Listed below are 9 films with (110) faces that contain sulfur, each with its minimum direct gap, ionisation energy and electron affinity as calculated with HSE06@PBE in GPAW. Before these calculations, the structures were relaxed with another method, PBEsol.

\begin{tabular}{lrrrrr}
\hline
crystal & crystal structure & film & minimum direct gap (eV) & ionisation energy (eV) & electron affinity (eV) \\
\hline
SnS2(110) & I-42d & 6.1 Å & 2.062 & 7.13 & 5.141 \\
Sn3Se3S2O(110) & – & 8 Å, O at the surface & 1.426 & 6.39 & 5.014 \\
Hg3SeS2(110) & – & 12 Å, Se at the surface & 1.034 & 5.80 & 4.763 \\
Cd5S3O2(110) & – & 10 Å, O at the surface & 1.643 & 6.11 & 4.466 \\
AgGaS2(110) & I-42d & 16.0 Å & 2.586 & 6.68 & 4.091 \\
GeSnSeS(110) & Pmc2\_1 & 14.6 Å & 1.584 & 5.04 & 3.743 \\
Zn3Se2S(110) & – & 12 Å, S at the surface & 2.713 & 6.41 & 3.696 \\
PbS(110) & rock salt & 12.5 Å & 1.556 & 4.90 & 3.346 \\
ZnS(110) & zinc blende & 9.5 Å & 3.617 & 6.85 & 3.235 \\
\hline
\end{tabular}

As a rule, the minimum direct gap tends to be larger where the ionisation energy is higher. An exception appears with SnS2(110) and Zn3Se2S(110). Although SnS2(110) has the higher ionisation energy (7.13 eV against 6.41 eV), its minimum direct gap of 2.062 eV is smaller than the 2.713 eV of Zn3Se2S(110). Sn3Se3S2O(110) and Zn3Se2S(110) have nearly the same ionisation energy (6.39 eV and 6.41 eV) but clearly different minimum direct gaps (1.426 eV and 2.713 eV).